Calculated band gaps of crystals that contain indium

Here we collect the band gaps of 6 crystals that contain indium. The values come from calculations with vdW-DF3-opt2, run in Quantum ESPRESSO. The geometries come from an earlier relaxation with r2SCAN+D3(BJ). The formula alone gives the mean atomic mass. No calculation is needed for it.

| crystal | structure | mean atomic mass (u) | band gap (eV) |
|---|---|---|---|
| In4Se3S | P1 | 91.03 | 0.962 |
| In2SeS | Cm | 85.17 | 1.049 |
| InSe | C2/m | 96.90 | 0.893 |
| InSe | P-6m2 | 96.90 | 0.318 |
| In4SeS3 | P1 | 79.30 | 1.055 |
| InS | C2/m | 73.44 | 1.052 |

In most cases, a higher mean atomic mass comes with a smaller band gap. In4SeS3 and InS go against this trend. In4SeS3 has the higher mean atomic mass of the two, 79.30 u against 73.44 u. Yet its band gap is larger: 1.055 eV against 1.052 eV.